This table covers 7 crystals of space group P2/c. It gives their lattice parameter b, band gap and lattice parameter c, calculated with optB88-vdW. The program was CP2K 2026.2.

```
crystal	b (Å)	band gap (eV)	c (Å)
ZnWO4	5.770	2.971	4.9537
TiCl4	7.162	2.288	5.9027
HfCl4	7.309	3.849	6.1710
ZrCl4	7.346	3.436	6.1865
SnCl4	7.262	1.871	6.2237
SrCaN	7.431	0.000	6.4085
ZrI4	8.506	1.748	7.1218
```

There is a negative tendency. Where the lattice parameter c is larger, the band gap is mostly smaller. Compare HfCl4 and ZnWO4. The lattice parameter c of HfCl4 is larger: 6.1710 Å against 4.9537 Å. But its band gap is larger: 3.849 eV against 2.971 eV. Likewise, the lattice parameter c of ZrCl4, 6.1865 Å, is larger than that of TiCl4, 5.9027 Å. The band gap of ZrCl4 is larger, however: 3.436 eV compared with 2.288 eV.